### Crystals of space group Pm-3m that contain sulfur: calculated entropy at 298 K, volume per atom and density

The table below lists the entropy at 298 K, volume per atom and density of 18 crystals of space group Pm-3m that contain sulfur, calculated at the PET-OMAD-S level with UPET 0.3.1.

```
crystal  entropy at 298 K (J/(K·mol of atoms))  volume per atom (Å³)  density (g/cm³)
Sc4Se3S                                  30.65                19.034             4.89
Li8Te3S                                  28.26                20.380             3.19
Y4SeS3                                   31.18                21.023             5.24
LaY3S4                                   31.05                21.456             5.16
Ca3PbS4                                  32.81                23.361             4.05
Ca4TeS3                                  32.83                24.750             3.22
La4SeS3                                  37.14                25.145             6.03
Na8Se3S                                  36.51                25.233             2.48
BaCa3S4                                  33.62                25.317             3.16
LaPb3S4                                  43.89                25.686             7.18
SrPb3S4                                  43.21                25.959             6.70
BaSr3S4                                  36.44                28.111             3.90
Sr4Se3S                                  39.58                28.966             4.44
Sr4TeS3                                  38.63                29.181             4.08
Ba3SrS4                                  39.33                30.724             4.24
Ba4Se3S                                  45.24                34.497             4.92
Ba4TeS3                                  44.41                34.726             4.62
K8Se3S                                   43.61                35.720             2.25
```

In general, a higher entropy at 298 K goes along with a larger volume per atom in this set. Not all pairs follow the trend. For LaPb3S4, the entropy at 298 K is higher than for Sr4TeS3 (43.89 J/(K·mol of atoms) against 38.63 J/(K·mol of atoms)), while the volume per atom of LaPb3S4 (25.686 Å³) is smaller than that of Sr4TeS3 (29.181 Å³).

Another case of this kind is La4SeS3, whose entropy at 298 K of 37.14 J/(K·mol of atoms) exceeds the 33.62 J/(K·mol of atoms) of BaCa3S4, yet whose volume per atom of 25.145 Å³ is smaller than the corresponding 25.317 Å³. With entropies at 298 K of 43.89 J/(K·mol of atoms) and 44.41 J/(K·mol of atoms), LaPb3S4 and Ba4TeS3 are nearly alike in this respect, whereas their volumes per atom, 25.686 Å³ and 34.726 Å³, are clearly not. Replacing one element by its heavier group neighbour raises the entropy at 298 K at each step of the series Ca4TeS3 32.83 J/(K·mol of atoms), Sr4TeS3 38.63 J/(K·mol of atoms), Ba4TeS3 44.41 J/(K·mol of atoms). The 3 crystals that contain calcium have a mean entropy at 298 K of 33.09 J/(K·mol of atoms), while the remaining ones average 37.94 J/(K·mol of atoms).